## Calculated band gap, surface energy and ionisation energy for films that contain lead

In this exercise we look at 9 films that contain lead. Their band gap, surface energy and ionisation energy were calculated with PBEsol, using VASP, and are listed in the table.

```
crystal	crystal structure	film	band gap (eV)	surface energy (J/m²)	ionisation energy (eV)
HgPbS2(11-20)	R3m	4.1 Å	1.804	0.17	5.2
SnPb4Te4Se(11-20)	R3m	4.5 Å	1.045	0.26	4.7
SnPb4Se5(11-20)	R-3m	4.3 Å	1.321	0.27	4.7
PbI2(001)	rutile	4.7 Å	2.534	0.13	6.1
CdPb3S4(11-20)	R-3m	10.2 Å	0.566	0.45	4.7
PbSe(001)	rock salt	6.1 Å	1.122	0.19	4.4
GePbSeS(100)	Pmn2_1	8.1 Å	0.850	0.27	4.6
Sn4PbSe5(100)	I4/mmm	8.5 Å	0.650	0.33	4.5
PbF2(010)	Pnma	3.9 Å	4.583	0.21	6.9
```

In most cases, a crystal with a higher surface energy has a smaller band gap. Against this tendency, PbF2(010) has a higher surface energy than HgPbS2(11-20) (0.21 J/m² against 0.17 J/m²) and still a larger band gap (4.583 eV against 1.804 eV). At the top of the range of surface energy is CdPb3S4(11-20) with 0.45 J/m². At the bottom is PbI2(001) with 0.13 J/m².